## Calculated volume per atom and density for crystals of two elements

PET-OMat-S calculations in UPET supply the volume per atom and density for the 11 crystals of two elements of this table.

```
crystal  structure  volume per atom (Å³)  density (g/cm³)
VSn2          Fddd                20.487              7.8
Nb6Co7        R-3m                13.767              9.0
CoPd        P4/mmm                13.311             10.3
Cu3Pt       I4/mmm                12.877             12.4
WMo3          C2/m                15.885             12.3
WN        P6_3/mmc                10.300             15.9
NiPd         P-6m2                13.260             10.3
La3Si2      P4/mbm                27.983              5.6
GeSn         P-3m1                30.388              5.2
NaS          P-62m                22.936              2.0
CrSi         P2_13                12.074              5.5
```

GeSn has the largest volume per atom in the table (30.388 Å³). The smallest belongs to WN (10.300 Å³). Crystals with a larger volume per atom tend to have a lower density, though not in every case. Compared with CrSi, WMo3 has the larger volume per atom (15.885 Å³ against 12.074 Å³) and still the higher density (12.3 g/cm³ against 5.5 g/cm³). Despite a larger volume per atom, WMo3 has the higher density of the two. Its atoms are heavier on average, 118 u compared with 40 u for CrSi, and density is mean atomic mass over volume per atom.